The maximum gap near the Fermi level and maximum atomic spin moment listed here for 11 point defects in crystals that contain oxygen are calculated values (TPSS, VASP). Structures were relaxed beforehand with PBE.

```
crystal,crystal structure,defect,max. gap near the Fermi level (eV),max. spin moment of an atom (μB)
InNi2SbO6,R3,"Sb-on-In antisite, cell of 40 atoms",0.8,1.6
Y2TaNbO8,P2,"Nb-on-Y antisite (site 2 of 2), cell of 24 atoms",3.2,1.1
TiO2,I4_1/amd,"25% N, +2.4% biaxial strain in the (001) plane",0.6,0.5
MgCO3,R-3c,"Li interstitial, cell of 41 atoms",2.8,0.4
Al2O3,R-3,6.25% Ge,3.2,0.4
BaSrTi2O6,I4mm,16.7% As,0.6,0.3
ZrTi3O8,P1,"Li interstitial, cell of 25 atoms",2.6,0.3
KBe2BO3F2,R32,"Si-doped, cell of 36 atoms",2.3,0.3
KO,P-62m,"Cl-doped, cell of 36 atoms",2.8,0.3
SnSiO4,P2,"Sb-doped, cell of 36 atoms",1.4,0.2
SrTiO3,cubic perovskite,"Sr vacancy, cell of 39 atoms",2.0,0.0
```

Averaged over the 4 crystals that contain titanium, the maximum gap near the Fermi level is 1.4 eV, against 2.4 eV for the rest. The table shows no clear relation between maximum atomic spin moment and maximum gap near the Fermi level.